# A computational survey of surface energy and mean nearest-neighbour distance in films with (0001) faces

I calculated the surface energy and mean nearest-neighbour distance of 13 films with (0001) faces with PET-OMAD-S in UPET 0.3.1 and list the results in the table below.

```
crystal         crystal structure    film  surface energy (J/m²)  mean nearest-neighbour distance (Å)
K(0001)                       hcp  11.7 Å                   0.06                                 4.63
Sb(0001)                     R-3m   3.7 Å                   0.22                                 2.92
BaSn3(0001)              P6_3/mmc   8.1 Å                   0.40                                 3.12
Ge(0001)                 P6_3/mmc   7.4 Å                   0.43                                 2.87
Ga2InAu2(0001)           P6_3/mmc  13.2 Å                   0.75                                 2.62
Zn3Cu(0001)              P6_3/mmc   6.4 Å                   1.04                                 2.62
Sc(0001)                      hcp  20.6 Å                   1.16                                 3.12
Hf3Sb(0001)              P6_3/mmc   7.7 Å                   1.41                                 3.04
Al2O3(0001)                P3_121   5.5 Å                   1.48                                 1.70
NbGe2(0001)                P6_222  11.4 Å                   1.67                                 2.63
NbSi2(0001)                P6_422  11.0 Å                   2.13                                 2.55
Ru(0001)                      hcp  10.6 Å                   2.77                                 2.57
Fe(0001)                      hcp   5.7 Å                   2.91                                 2.33
```

K(0001) shows the largest mean nearest-neighbour distance in the table, 4.63 Å, while Al2O3(0001) shows the smallest, 1.70 Å. In general, the surface energy is lower where the mean nearest-neighbour distance is larger, although the trend is not strict.

An exception: Sc(0001) has a larger mean nearest-neighbour distance than Ge(0001) (3.12 Å against 2.87 Å), yet its surface energy of 1.16 J/m² is higher than the 0.43 J/m² of Ge(0001). I find a similar mean nearest-neighbour distance for Zn3Cu(0001) and Ru(0001), 2.62 Å against 2.57 Å, while the surface energy separates them clearly, 1.04 J/m² against 2.77 J/m².